How point defects in crystals that contain silicon compare: maximum atomic spin moment and maximum gap near the Fermi level

We calculated the maximum atomic spin moment and maximum gap near the Fermi level of 7 point defects in crystals that contain silicon. The method was PBE+D3, and the program was GPAW. The results fill the table below. The crystal structures were relaxed beforehand with a different method, PBE.

```
crystal     crystal structure                                                                defect  max. spin moment of an atom (μB)  max. gap near the Fermi level (eV)
Cd3SiO5                P4/nmm                            Cd vacancy (5-fold site), cell of 35 atoms                              0.36                               0.833
Si2GeN4                    Pm                            Si vacancy (site 1 of 4), cell of 27 atoms                              0.33                               2.634
MgZnSiGeO6                 R3                                          Ge vacancy, cell of 39 atoms                              0.33                               2.822
SnSiO4                 C222_1                                      H interstitial, cell of 25 atoms                              0.26                               1.802
SiO2                 P4_12_12                                                              12.5% Sb                              0.18                               3.275
SiS2                        –                                     Ga-doped, sheet, cell of 24 atoms                              0.13                               3.308
SiGeO4                    I-4  Ga-doped, +2.25% biaxial strain in the (001) plane, cell of 24 atoms                              0.12                               4.147
```

Sort the crystals by maximum atomic spin moment, and the maximum gap near the Fermi level mostly falls as you go. Not every crystal fits. The Ge vacancy in MgZnSiGeO6 has a larger maximum atomic spin moment than the H interstitial in SnSiO4, 0.33 μB against 0.26 μB. Yet its maximum gap near the Fermi level is larger, 2.822 eV against 1.802 eV. The maximum gap near the Fermi level ranges from 0.833 eV for the Cd vacancy in Cd3SiO5 up to 4.147 eV for Ga-doped SiGeO4.